This brief covers 14 films that contain arsenic. For each, it gives band gap and electron affinity. The values come from PBE calculations run in VASP.

```json
[
  {"crystal": "AlB2AsP2(11-20)", "crystal structure": "P3m1", "film": "8.7 Å", "band gap (eV)": 0.519, "electron affinity (eV)": 4.60},
  {"crystal": "Al2AsP(11-20)", "crystal structure": "R3m", "film": "11.9 Å", "band gap (eV)": 1.121, "electron affinity (eV)": 4.36},
  {"crystal": "In3AsPN(11-20)", "crystal structure": "P3m1", "film": "4.0 Å", "band gap (eV)": 1.424, "electron affinity (eV)": 3.85},
  {"crystal": "GaInAsP(010)", "crystal structure": "Pmc2_1", "film": "14.3 Å", "band gap (eV)": 0.724, "electron affinity (eV)": 4.10},
  {"crystal": "Al2GaSb2As(11-20)", "crystal structure": "P3m1", "film": "6.4 Å", "band gap (eV)": 0.192, "electron affinity (eV)": 4.76},
  {"crystal": "Al2InAs3(11-20)", "crystal structure": "P3m1", "film": "6.2 Å", "band gap (eV)": 0.459, "electron affinity (eV)": 4.77},
  {"crystal": "LiMnAsO4(100)", "crystal structure": "I-4", "film": "10.0 Å", "band gap (eV)": 1.578, "electron affinity (eV)": 4.46},
  {"crystal": "AlGa2Sb2As(010)", "crystal structure": "–", "film": "9 Å, As at the surface", "band gap (eV)": 0.743, "electron affinity (eV)": 3.91},
  {"crystal": "Ga5AsP4(11-20)", "crystal structure": "R3m", "film": "7.9 Å", "band gap (eV)": 1.241, "electron affinity (eV)": 4.04},
  {"crystal": "InAs(10-10)", "crystal structure": "wurtzite", "film": "3.8 Å", "band gap (eV)": 1.314, "electron affinity (eV)": 3.75},
  {"crystal": "CuAsS(010)", "crystal structure": "Pnma", "film": "3.8 Å", "band gap (eV)": 0.000, "electron affinity (eV)": 4.92},
  {"crystal": "Ga3SbAsP(100)", "crystal structure": "Imm2", "film": "8.2 Å", "band gap (eV)": 0.627, "electron affinity (eV)": 4.02},
  {"crystal": "Ga2InBiAs2(11-20)", "crystal structure": "P3m1", "film": "4.3 Å", "band gap (eV)": 1.211, "electron affinity (eV)": 3.74},
  {"crystal": "AlBAs2(11-20)", "crystal structure": "–", "film": "9 Å, As at the surface", "band gap (eV)": 0.430, "electron affinity (eV)": 4.49}
]
```

- The electron affinity spans from 3.74 eV for Ga2InBiAs2(11-20) to 4.92 eV for CuAsS(010).
- Sorting by band gap roughly reverses the order by electron affinity. The crystals with a larger band gap mostly show a smaller electron affinity.
- Not every pair fits. For LiMnAsO4(100), the band gap is 1.578 eV, larger than the 0.743 eV of AlGa2Sb2As(010). Its electron affinity of 4.46 eV is larger than the 3.91 eV of AlGa2Sb2As(010).
- Split the table by whether the crystals contain aluminium. The 6 that do average 4.48 eV in electron affinity. The rest average 4.11 eV.